This table brings together 8 crystals that contain tantalum and reports their shear modulus, formation energy, Fermi velocity and mean nearest-neighbour distance, which we compute with LDA in the unnamed code.

```
crystal          shear modulus (GPa)  formation energy (eV/atom)  mean Fermi velocity (×10⁵ m/s)  mean nearest-neighbour distance (Å)
TaC (rock salt)                  239                       -0.68                           9.666                               2.2071
TaN (NiAs type)                  228                       -1.33                           4.933                               2.2063
TaC (NiAs type)                  187                       -0.30                           4.677                               2.2488
YTaC2 (R-3m)                     168                       -0.58                           4.913                               2.2784
TaC (WC type)                    151                       -0.25                           3.868                               2.2417
TiTaSi2 (Cmmm)                    76                       -0.45                           4.541                               2.5372
TaN (wurtzite)                    70                       -1.07                           3.375                               1.9559
TaCu (WC type)                    53                        0.26                           4.893                               2.7325
```

The shear modulus and the Fermi velocity mostly rise together in this table. Compare TaC (WC type) with TaCu: the shear modulus of TaC (WC type), 151 GPa, exceeds that of TaCu, 53 GPa, yet the Fermi velocity of TaC (WC type), 3.868 ×10⁵ m/s, is lower than the 4.893 ×10⁵ m/s of TaCu. The 4 crystals that contain carbon have a mean shear modulus of 186 GPa, the others one of 107 GPa.